# Computed density, minimum direct gap and birefringence of crystals of space group R-3 that contain oxygen

The table below lists the density, minimum direct gap and birefringence of 8 crystals of space group R-3 that contain oxygen, all calculated with PBEsol in the unnamed code.

```
crystal    density (g/cm³)  minimum direct gap (eV)  birefringence, extraordinary less ordinary index
ZnCdC2O6               4.8                      4.1                                            -0.252
TiZnO3                 5.2                      3.1                                            -0.236
LiSbO3                 5.1                      3.2                                            -0.213
SrHfO3                 7.2                      4.6                                            -0.098
HfCdO3                 8.7                      3.1                                            -0.084
ZnSnO3                 6.8                      1.5                                            -0.072
CdGeO3                 6.8                      1.8                                             0.011
Li2TaNbO6              6.0                      3.0                                             0.108
```

Of all entries, SrHfO3 shows the largest minimum direct gap (4.6 eV). At the other end stands ZnSnO3, with 1.5 eV. The birefringences and minimum direct gaps broadly run against each other: where the birefringence is higher, the minimum direct gap is mostly smaller. SrHfO3 and TiZnO3 run counter to this tendency. SrHfO3 has the higher birefringence of the two, -0.098 against -0.236, but a larger minimum direct gap, 4.6 eV against 3.1 eV.